### Table of density of states near the Fermi level and defect formation energy for point defects in crystals that contain copper

r2SCAN calculations in VASP supply the density of states near the Fermi level and defect formation energy for the 13 point defects in crystals that contain copper of this table.

| crystal | crystal structure | defect | DOS within 0.4 eV of the Fermi level (states/eV per atom) | defect formation energy (eV) |
|---|---|---|---|---|
| Zr2CuSb3 | P-4m2 | Sb vacancy (8-fold site), cell of 23 atoms | 0.56 | 3.323 |
| LuCu5 | F-43m | Lu vacancy, cell of 23 atoms | 0.43 | 2.350 |
| Cu6SnO8 | Fm-3m | Cu vacancy, cell of 29 atoms | 0.42 | 1.724 |
| Th2Cu | I4/mcm | Cu interstitial, cell of 25 atoms | 1.05 | 1.694 |
| Ta2Cu3Ag | P3m1 | Ta-on-Ag antisite, cell of 24 atoms | 0.63 | 1.255 |
| AlCu | P4/mmm | H interstitial, cell of 33 atoms | 0.28 | 1.210 |
| MgAl2Cu | Cmcm | H interstitial, cell of 33 atoms | 0.24 | 0.468 |
| Cu3Au | Cu3Au type | H interstitial, cell of 33 atoms | 0.28 | 0.338 |
| Cu3Ag | Cu3Au type | H interstitial, cell of 33 atoms | 0.28 | 0.235 |
| NbCuPd6 | P4/mmm | Pd-on-Cu antisite, cell of 32 atoms | 0.75 | 0.221 |
| Al6Cu5Ir | Pmmm | Cu vacancy (next to 8 Al, 5 Cu and 1 Ir), cell of 23 atoms | 0.23 | 0.203 |
| Sc3AlCu2 | P4/mmm | Al-on-Cu antisite, cell of 24 atoms | 0.63 | −0.257 |
| ZnCuO2 | P3m1 | Zn-on-Cu antisite (site 3 of 3), cell of 48 atoms | 0.66 | −1.999 |

The density of states near the Fermi level and the defect formation energy vary here without a clear connection. The highest defect formation energy is found for the Sb vacancy in Zr2CuSb3 and the lowest for the Zn-on-Cu antisite in ZnCuO2, with 3.323 eV and −1.999 eV.

Each defect is neutral, and its energy is for atoms exchanged with the pure elements.